# Selected point defects in crystals that contain tin: calculated distance to the site's neighbours and maximum atomic spin moment

This table contains calculated distance to the site's neighbours and maximum atomic spin moment for 16 point defects in crystals that contain tin. Method: PBE. Code: VASP.

| crystal | crystal structure | defect | mean distance to neighbours (Å) | max. spin moment of an atom (μB) |
|---|---|---|---|---|
| CaSnF6 | R-3 | Ga-doped, cell of 32 atoms | 1.92 | 0.141 |
| Ge5SnN8 | R-3m | 10% Ga | 1.99 | 0.086 |
| LiSn2BiO6 | R3 | Zn-doped, cell of 40 atoms | 2.03 | 0.050 |
| ZnSnO3 | C2/m | 16.7% Ga | 2.04 | 0.247 |
| SnSiO4 | Cmmm | Ag-doped, cell of 24 atoms | 2.11 | 0.264 |
| HfGeSn2N4 | Cm | Sb-doped, cell of 32 atoms | 2.13 | 0.133 |
| Mg2GeSnN4 | Pc | 12.5% C | 2.16 | 0.341 |
| SnF2 | P4_12_12 | In-doped, cell of 24 atoms | 2.23 | 0.429 |
| GeSn3O8 | Immm | P-doped, cell of 24 atoms | 2.35 | 0.348 |
| Mg4GeSnO8 | P3m1 | Ag-doped, cell of 28 atoms | 2.35 | 0.445 |
| SnO2 | Cmmm | 6.25% P, −2.4% biaxial strain in the (110) plane | 2.40 | 0.392 |
| GeSnSe4 | I-4 | Ga-doped, cell of 30 atoms | 2.45 | 0.070 |
| FeCo2Sn3 | Pmma | 16.7% Ge | 2.54 | 1.606 |
| Mn2WSn | Heusler | 25% Ti | 2.67 | 0.276 |
| CoRu2Sn | Heusler | Ag-doped, cell of 32 atoms | 2.74 | 1.971 |
| Ni4CuAgSn2 | R-3m | 6.25% Co, +1.6% biaxial strain in the (0001) plane | 2.81 | 0.641 |

The maximum atomic spin moment ranges from 0.050 μB for Zn-doped LiSn2BiO6 to 1.971 μB for Ag-doped CoRu2Sn. The table shows a broad positive relation between maximum atomic spin moment and distance to the site's neighbours: a larger maximum atomic spin moment usually accompanies a larger distance to the site's neighbours. Counter to this, Ag-doped SnSiO4 combines a larger maximum atomic spin moment than Ga-doped GeSnSe4 (0.264 μB against 0.070 μB) with a smaller distance to the site's neighbours (2.11 Å against 2.45 Å).